The table below has 8 crystals that contain gold in it. The columns are maximum atomic spin moment and density of states near the Fermi level. None of it is measured. It all comes from LDA runs in VASP 6.6.1. We didn't relax the structures in this step. They'd been relaxed with PBEsol before.

```
crystal            max. spin moment of an atom (μB)  DOS within 0.2 eV of the Fermi level (states/eV per atom)
Mn3Zn4Au (Cmmm)                               2.731                                                        0.7
TiAu (Pmma)                                   0.256                                                        1.2
MnAuSb (P4/nmm)                               3.218                                                        0.6
Co3Au3Sn2 (R-3m)                              1.504                                                        1.0
FeNiAu2 (P4/mmm)                              2.820                                                        1.5
TiAu (WC type)                                0.236                                                        1.5
TiAu (CsCl type)                              0.096                                                        1.7
InCoAu2Sn2 (Immm)                             0.619                                                        0.7
```

Put the maximum atomic spin moment next to the density of states near the Fermi level. Mostly, when one goes up, the other goes down. The trend isn't perfect. Compare FeNiAu2 with InCoAu2Sn2. Maximum atomic spin moment: 2.820 μB and 0.619 μB. Density of states near the Fermi level: 1.5 states/eV per atom and 0.7 states/eV per atom. So FeNiAu2 has the larger maximum atomic spin moment, but its density of states near the Fermi level is higher.